# Overview of the calculated shear modulus and bulk modulus of crystals of four elements

Calculations with PET-OMat-S, carried out in UPET 0.3.1, provided the shear modulus and bulk modulus of the 9 crystals of four elements given in the table. The mean atomic mass depends only on the chemical formula and is therefore not a result of the calculations.

| crystal | mean atomic mass (u) | shear modulus (GPa) | bulk modulus (GPa) |
|---|---|---|---|
| Al8Fe4CoNi3 (Pm-3m) | 42.14 | 107.75 | 173.4 |
| LaFePdGe2 (F222) | 89.29 | 38.89 | 84.4 |
| YAlIn2N4 (Cmmm) | 50.19 | 83.98 | 170.8 |
| Mn3CrCo4Ge4 (C2/m) | 61.92 | 60.84 | 148.1 |
| TiCo6Si2Ge4 (P-6m2) | 57.55 | 107.32 | 179.7 |
| Nb2RuWO8 (Cmm2) | 49.89 | 87.53 | 210.4 |
| Fe6Si3Ge2Sn (P3m1) | 56.94 | 75.07 | 147.5 |
| Cd2Co3Ni3N2 (P-4m2) | 60.57 | 75.34 | 181.5 |
| La2ScTiO6 (Pm) | 46.66 | 42.28 | 91.3 |

Of the crystals listed, Nb2RuWO8 has the highest bulk modulus (210.4 GPa) and LaFePdGe2 the lowest bulk modulus (84.4 GPa). Where the shear modulus is higher, the bulk modulus is mostly higher too. This trend is not followed by Al8Fe4CoNi3 and Nb2RuWO8. For Al8Fe4CoNi3, the shear modulus is 107.75 GPa and the bulk modulus is 173.4 GPa, while for Nb2RuWO8 they are 87.53 GPa and 210.4 GPa. Thus the shear modulus of Al8Fe4CoNi3 is higher, but its bulk modulus is lower.